**Table of elastic constant C13, elastic constant C11 and minimum optical phonon frequency for crystals of space group P3m1**

Using SevenNet 0.13.0 and SevenNet-l3i5, the elastic constant C13, elastic constant C11 and minimum optical phonon frequency were calculated for 12 crystals of space group P3m1, as listed in the table below.

```
crystal	C13 (GPa)	C11 (GPa)	min. optical phonon at Γ (cm⁻¹)
Co2RhRu	182.79	342	84
Mg2Cd2SeS3	35.19	74	34
Al6CoCu2Ag	75.42	164	67
AlGaBi2	28.04	56	31
TaSi2C3	132.49	334	45
Al3SbAsP	38.62	102	58
In2AuSn	39.59	35	19
InBN2	123.76	88	175
CdCu2O3	84.47	146	33
Zn5SnTe6	24.52	59	10
AlGa4InSb6	19.05	56	23
Si3GeSn2	38.61	104	49
```

Of all the crystals listed, InBN2 comes out with the highest minimum optical phonon frequency (175 cm⁻¹), while Zn5SnTe6 has the lowest (10 cm⁻¹). As a rule, the minimum optical phonon frequency and the elastic constant C11 go up together here, though not in every case. InBN2 and TaSi2C3 go against this: InBN2 has a minimum optical phonon frequency of 175 cm⁻¹ and TaSi2C3 one of 45 cm⁻¹, but the elastic constant C11 is 88 GPa for InBN2 and 334 GPa for TaSi2C3, so that of InBN2 is lower.